### Crystals that contain sodium compared by band gap, minimum optical phonon frequency and effective hole mass

Each row gives one of 7 crystals that contain sodium. The columns hold the band gap, minimum optical phonon frequency and effective hole mass, as calculated with PBE in the unnamed code.

```
crystal               band gap (eV)  min. optical phonon at Γ (cm⁻¹)  hole mass (mₑ)
NaZr2BiO6 (Amm2)                3.3                            -29.7            1.89
NaScZr2O6 (Amm2)                3.2                            -82.6            1.86
Ba2NaTa3O10 (P4/mmm)            2.2                           -110.8            1.68
KNaH2S2 (Pm)                    2.9                             46.4            1.04
NaNbS3 (R3c)                    0.9                             49.2            0.93
Na2AgBi3S6 (C2/m)               0.9                             16.1            0.51
NaLuS2 (R-3m)                   2.3                            113.0            0.51
```

In this table, the band gap tends to be larger where the effective hole mass is larger. NaNbS3 has a larger effective hole mass than NaLuS2, at 0.93 mₑ against 0.51 mₑ. Yet its band gap is smaller, at 0.9 eV against 2.3 eV. Any phonon frequency below zero in the table is an imaginary frequency. Such a frequency shows that the structure is not stable as given.